The mean nearest-neighbour distance, ionisation energy and electron affinity of films that contain selenium

Here I collect 10 films that contain selenium together with their mean nearest-neighbour distance, ionisation energy and electron affinity. All values come from my own PBEsol calculations in GPAW 26.7.0.

```
crystal         crystal structure                    film  mean nearest-neighbour distance (Å)  ionisation energy (eV)  electron affinity (eV)
Ga2Se3(0001)               P6_122                   9.6 Å                                2.391                     5.8                   4.617
InCuSe2(110)                I-42d                   6.1 Å                                2.405                     5.2                   4.550
AlGaSe3(010)                   Cm                   7.6 Å                                2.383                     5.3                   4.374
CdPbSeS(11-20)                R3m                   4.0 Å                                2.570                     5.1                   3.439
GeSnTeSe(110)                P4mm                  11.8 Å                                2.671                     4.4                   3.810
Li2Se(111)           antifluorite                  10.3 Å                                2.557                     4.6                   1.408
NaInSe2(11-20)               R-3m                   5.9 Å                                2.683                     4.7                   3.735
Pb3SeS2(11-20)              P-3m1                   4.2 Å                                2.711                     4.8                   3.182
ZnCdSeS(11-20)               P3m1                   8.1 Å                                2.361                     6.0                   4.032
Cd2SeS(11-20)                   –  8 Å, Se at the surface                                2.516                     6.0                   4.169
```

On the whole, crystals with a higher ionisation energy have a smaller mean nearest-neighbour distance, though the rule is not strict. Compare Cd2SeS(11-20) and AlGaSe3(010). The ionisation energy is 6.0 eV for Cd2SeS(11-20) and 5.3 eV for AlGaSe3(010), the mean nearest-neighbour distance 2.516 Å and 2.383 Å. Here the crystal with the higher ionisation energy has the larger mean nearest-neighbour distance, contrary to the trend. Of the crystals in the table, 3 contain cadmium. Their mean ionisation energy is 5.7 eV, against 5.0 eV for the remaining ones.